Using VASP at the vdW-DF-cx level, the density and mean nearest-neighbour distance were worked out for 13 crystals of three elements, as the table shows.

| crystal | structure | density (g/cm³) | mean nearest-neighbour distance (Å) |
|---|---|---|---|
| CdSnS2 | P4/mmm | 5.61 | 2.791 |
| Pd2SnBi | P-6m2 | 10.68 | 2.765 |
| CrCuTe2 | P-3m1 | 7.40 | 2.757 |
| InNi2Sn | Heusler | 9.53 | 2.708 |
| ScAuTe2 | R-3m | 6.56 | 2.649 |
| Cu4AgSn | F-43m | 9.43 | 2.601 |
| Hf2TiSi3 | P-3m1 | 7.59 | 2.594 |
| Zr2TaSi2 | P4/mbm | 8.02 | 2.582 |
| ZnPbSe2 | P3m1 | 6.10 | 2.571 |
| Zr2WSi2 | P4/mbm | 8.35 | 2.554 |
| Li2HCl | R-3m | 1.58 | 2.321 |
| TaNbN2 | P-6m2 | 11.68 | 2.220 |
| Hf2TiN3 | P-3m1 | 11.47 | 2.197 |

No clear link between the mean nearest-neighbour distance and the density emerged from these values. At one end of the range was TaNbN2, with a density of 11.68 g/cm³. At the other was Li2HCl, with 1.58 g/cm³.